## Density and mean nearest-neighbour distance for crystals of space group Cmmm

The density and mean nearest-neighbour distance given here for 7 crystals of space group Cmmm come from PET-OMAD-S calculations in UPET 0.3.1. Mean atomic masses follow from the formulas, not from the calculations.

| crystal | density (g/cm³) | mean atomic mass (u) | mean nearest-neighbour distance (Å) |
|---|---|---|---|
| CsAsI4 | 4.09 | 119.2 | 2.980 |
| HfW3Si8 | 9.48 | 79.6 | 2.620 |
| RuWO4 | 8.97 | 58.2 | 1.962 |
| Zr2HfTiN4 | 8.67 | 58.1 | 2.223 |
| Mg3ZnSe2S2 | 4.05 | 45.0 | 2.566 |
| SiSn3O8 | 6.45 | 42.7 | 1.908 |
| ZrHfTi2O8 | 5.98 | 41.1 | 1.983 |

The largest mean nearest-neighbour distance belongs to CsAsI4 (2.980 Å), the smallest mean nearest-neighbour distance to SiSn3O8 (1.908 Å). The mean atomic mass mostly follows the mean nearest-neighbour distance, being higher in crystals whose mean nearest-neighbour distance is larger. Against this, Mg3ZnSe2S2 has a larger mean nearest-neighbour distance than RuWO4 (2.566 Å against 1.962 Å) but a lower mean atomic mass (45.0 u against 58.2 u).